Values of defect formation energy, outward shift of the neighbours and maximum shift of a host atom for 7 platinum vacancies are given below. They were computed with UPET using PET-OMat-S+D3(BJ).

| crystal | crystal structure | defect | defect formation energy (eV) | mean outward shift of neighbours (Å) | max. shift of a host atom (Å) |
|---|---|---|---|---|---|
| PtSnS4 | P-3m1 | Pt vacancy, cell of 23 atoms | 3.78 | −0.163 | 0.793 |
| PtSn2S6 | P-3m1 | Pt vacancy, cell of 35 atoms | 3.79 | −0.162 | 0.782 |
| PtSnTe2S2 | Cm | Pt vacancy, cell of 23 atoms | 1.90 | −0.160 | 2.077 |
| TiPtGe | half-Heusler | Pt vacancy, cell of 23 atoms | 3.22 | −0.158 | 0.214 |
| PtP2 | Pa-3 | Pt vacancy, cell of 23 atoms | 3.99 | −0.066 | 0.072 |
| V6PtSi | Pm-3 | Pt vacancy, cell of 31 atoms | 4.98 | −0.047 | 0.050 |
| PtS2 | CdI2 type | Pt vacancy, cell of 26 atoms | 3.02 | 0.162 | 0.419 |

Defect formation energy: maximum 4.98 eV for the Pt vacancy in V6PtSi, minimum 1.90 eV for the Pt vacancy in PtSnTe2S2. In most cases, the higher the defect formation energy, the smaller the maximum shift of a host atom. The Pt vacancy in PtSnS4 departs from the tendency relative to the Pt vacancy in PtS2: defect formation energy 3.78 eV against 3.02 eV, maximum shift of a host atom 0.793 Å against 0.419 Å. Its maximum shift of a host atom is thus larger although its defect formation energy is higher. For the 4 entries that contain sulfur, the mean defect formation energy is 3.12 eV. It is 4.06 eV for all other entries.

Neutral defects only. Atoms added or removed are exchanged with the pure elements.